Calculated surface energy, electron affinity, minimum direct gap and ionisation energy for films with (010) faces

The table lists 9 films with (010) faces with their surface energy, electron affinity, minimum direct gap and ionisation energy, calculated with PBE in Quantum ESPRESSO.

```
crystal        crystal structure    film  surface energy (J/m²)  electron affinity (eV)  minimum direct gap (eV)  ionisation energy (eV)
MgZnO2(010)                   Cm   8.3 Å                    1.1                    3.65                     2.09                   5.742
Ga6As5P(010)                  Cm  12.1 Å                    0.6                    3.94                     1.01                   4.947
Au2S3(010)                  Fdd2   7.2 Å                    0.4                    4.86                     0.52                   5.263
BiSeI(010)                  Pnma   6.3 Å                    0.3                    4.06                     1.45                   5.515
ZnSb(010)                   Pbca   3.9 Å                    0.3                    3.65                     1.28                   4.588
Sn3Te2(010)               P2_1/m   4.0 Å                    0.1                    4.34                     0.29                   4.626
Pb3TeSeS(010)               Imm2  12.6 Å                    0.1                    3.44                     1.14                   4.571
TaTlS3(010)                 Pnma   7.1 Å                    0.1                    3.89                     2.09                   5.971
KScBr4(010)                 Cmmm  15.9 Å                    0.0                    4.40                     2.27                   6.665
```

- Of all entries, KScBr4(010) has the largest minimum direct gap (2.27 eV) and Sn3Te2(010) has the smallest (0.29 eV).
- The ionisation energy and the minimum direct gap tend to rise together: a higher ionisation energy usually means a larger minimum direct gap.
- For Au2S3(010) and ZnSb(010), the ionisation energy is 5.263 eV and 4.588 eV, and the minimum direct gap is 0.52 eV and 1.28 eV. Here the crystal with the higher ionisation energy has the smaller minimum direct gap, against the tendency.
- Sn3Te2(010) and Pb3TeSeS(010) also do not follow the rule. Judged by ionisation energy, Sn3Te2(010) ranks above Pb3TeSeS(010) (4.626 eV against 4.571 eV), whereas its minimum direct gap is smaller than that of Pb3TeSeS(010), at 0.29 eV compared with 1.14 eV.
- The ionisation energy hardly separates Sn3Te2(010) from Pb3TeSeS(010) (4.626 eV and 4.571 eV), while the minimum direct gap does: 0.29 eV for Sn3Te2(010), 1.14 eV for Pb3TeSeS(010).